Calculations with WC in GPAW gave the density of states near the Fermi level and work function of 19 films with (11-20) faces, which are collected in this table. All crystals were taken in structures that had already been relaxed with PBEsol.

| crystal | crystal structure | film | DOS within 0.2 eV of the Fermi level (states/eV per atom) | work function (eV) |
|---|---|---|---|---|
| Lu2Hf3B10(11-20) | – | 8 Å, Lu at the surface | 0.334 | 3.269 |
| ZrN(11-20) | NiAs type | 11.1 Å | 0.561 | 3.734 |
| SrAl2Si2(11-20) | P-3m1 | 6.3 Å | 0.264 | 3.811 |
| LaHg2(11-20) | – | 8 Å, Hg at the surface | 0.984 | 3.850 |
| TiRh(11-20) | WC type | 10.0 Å | 1.287 | 3.969 |
| Hf2AsP(11-20) | P6_3/mmc | 9.2 Å | 0.463 | 3.994 |
| TaP(11-20) | WC type | 11.5 Å | 0.423 | 4.257 |
| HfB2(11-20) | – | 8 Å, Hf at the surface | 0.443 | 4.287 |
| MnFeSeS(11-20) | R3m | 5.2 Å | 0.758 | 4.362 |
| Ta2BP(11-20) | – | 8 Å, B at the surface | 0.558 | 4.477 |
| W3SbP2(11-20) | – | 10 Å, Sb at the surface | 0.645 | 4.504 |
| MoP(11-20) | WC type | 8.0 Å | 0.887 | 4.587 |
| CuIr(11-20) | WC type | 8.0 Å | 1.056 | 4.665 |
| Al6Cu3Ir(11-20) | – | 8 Å, Al at the surface | 0.279 | 4.671 |
| PdPtTe2(11-20) | P-3m1 | 10.5 Å | 0.587 | 4.676 |
| Al3Ga3Cu3Ir(11-20) | – | 8 Å, Ga at the surface | 0.273 | 4.681 |
| Ta10Al2B3P5(11-20) | – | 8 Å, Al at the surface | 0.621 | 4.736 |
| WP(11-20) | – | 10 Å, P at the surface | 0.719 | 4.777 |
| Ta10Ga2B3P5(11-20) | – | 8 Å, Ga at the surface | 0.627 | 4.849 |

The highest density of states near the Fermi level in the table, 1.287 states/eV per atom, was found for TiRh(11-20). The lowest, 0.264 states/eV per atom, was found for SrAl2Si2(11-20). The densities of states near the Fermi level did not follow the work functions in any clear way. Of the crystals in the table, 4 contain aluminium. Their density of states near the Fermi level averaged 0.359 states/eV per atom, whereas the others averaged 0.689 states/eV per atom. For SrAl2Si2(11-20) the work function was 3.811 eV and the density of states near the Fermi level 0.264 states/eV per atom. For LaHg2(11-20) the work function was almost the same, 3.850 eV, while the density of states near the Fermi level was clearly different, 0.984 states/eV per atom.